## Minimum optical phonon frequency and density for a set of crystals of three elements

Calculations with SevenNet-0, carried out in SevenNet, give the minimum optical phonon frequency and density of the 10 crystals of three elements listed below.

```
crystal  structure  min. optical phonon at Γ (cm⁻¹)  density (g/cm³)
MgTiB4        Pmmm                           214.37             3.59
Li3AgO3   P4_2/mnm                            71.77             3.78
ZrSi2C3       P3m1                            36.36             4.12
LaTaO4      Pmn2_1                           −45.99             4.27
Mg3CuO4      Pm-3m                           170.75             4.35
BeCu3O4      P-43m                            90.46             5.32
TiWO5         Pmm2                            30.15             5.44
CdGeN2      P2_1/c                            61.33             6.12
VWSi2       Pmc2_1                            85.83             8.76
HfNbC2        R-3m                           117.96            10.27
```

Among these crystals, the highest minimum optical phonon frequency belongs to MgTiB4 (214.37 cm⁻¹) and the lowest minimum optical phonon frequency to LaTaO4 (−45.99 cm⁻¹). Judging from these values, density and minimum optical phonon frequency are not related in any evident manner. LaTaO4 and Mg3CuO4 have nearly the same density, 4.27 g/cm³ and 4.35 g/cm³, but clearly different minimum optical phonon frequency, −45.99 cm⁻¹ and 170.75 cm⁻¹.

Imaginary phonon frequencies appear in the table with a negative sign. Their presence indicates that the structure, as given, is not a stable form.